Calculated band gap and mean nearest-neighbour distance of single layers

The table collects calculated band gap and mean nearest-neighbour distance for 11 single layers. The method was r2SCAN+rVV10, and the unnamed program.

```
crystal     band gap (eV)  mean nearest-neighbour distance (Å)
GaIn5Se6            1.997                               2.5909
SiPbTeC             0.750                               2.1322
FeS                 0.000                               2.1473
Bi4Sb2Te8S          0.940                               3.0195
PbSeO3              4.317                               1.8186
NiO2                1.854                               1.8547
GaIn5Te6            1.862                               2.7522
GaIn5S6             2.267                               2.4673
Bi3SbTe5Se          1.133                               2.9746
MgCl2               7.027                               2.4999
Ti2BrN2Cl           0.892                               2.1719
```

Knowing the band gap of a crystal in this table tells us little about its mean nearest-neighbour distance.